The table below lists the static permittivity, electronic permittivity and Poisson's ratio of 6 crystals that contain aluminium, all calculated with PBE in ABINIT.

| crystal | structure | static relative permittivity | electronic relative permittivity | Poisson's ratio |
|---|---|---|---|---|
| AlN | zinc blende | 8.5 | 4.58 | 0.24 |
| Al5GaN6 | P31m | 8.9 | 4.72 | 0.24 |
| AlP | zinc blende | 10.3 | 8.11 | 0.26 |
| Al4AsP3 | P-4m2 | 10.6 | 8.45 | 0.26 |
| ScAl2GaN4 | Pm | 10.6 | 5.53 | 0.29 |
| ScAl2InN4 | P3m1 | 11.1 | 5.91 | 0.30 |

On the whole, a higher static permittivity goes along with a higher Poisson's ratio in this set.